Table of surface energy and density of states near the Fermi level for films with (110) faces that contain platinum

This table gives calculated values of the surface energy and density of states near the Fermi level for 11 films with (110) faces that contain platinum. The calculations were carried out with r2SCAN in GPAW 26.7.0.

```
crystal         crystal structure    film  surface energy (J/m²)  DOS within 0.2 eV of the Fermi level (states/eV per atom)
LiLu2Pt(110)              Heusler   9.6 Å                   1.14                                                      0.895
PtRu(110)                  P4/mmm   9.5 Å                   2.55                                                      1.381
CuPt2W(110)                P4/mmm   7.8 Å                   2.49                                                      0.620
Al3NiCuPt(110)               P4mm   6.3 Å                   1.25                                                      0.361
Al3NiPtRh(110)               P4mm   8.3 Å                   1.55                                                      0.457
Nb2PtRu(110)               P4/mmm   8.1 Å                   2.44                                                      0.917
Al2Pt(110)           antifluorite   8.3 Å                   1.47                                                      0.404
PtSn4(110)                   Ccce   8.4 Å                   0.57                                                      0.455
NiPtRu2(110)                 Pmmm   4.3 Å                   2.00                                                      1.504
LiCdPtSn(110)               F-43m   9.2 Å                   0.71                                                      0.306
AlPt(110)               CsCl type  10.8 Å                   1.06                                                      0.337
```

As a rule, though not without exceptions, the crystals whose surface energy is higher are also those whose density of states near the Fermi level is higher. A case that does not fit is that of CuPt2W(110) and NiPtRu2(110). The surface energy is 2.49 J/m² for CuPt2W(110) and 2.00 J/m² for NiPtRu2(110), and the density of states near the Fermi level is 0.620 states/eV per atom and 1.504 states/eV per atom, so the crystal with the higher surface energy here has the lower density of states near the Fermi level. The values of surface energy span the interval between PtSn4(110), at 0.57 J/m², and PtRu(110), at 2.55 J/m².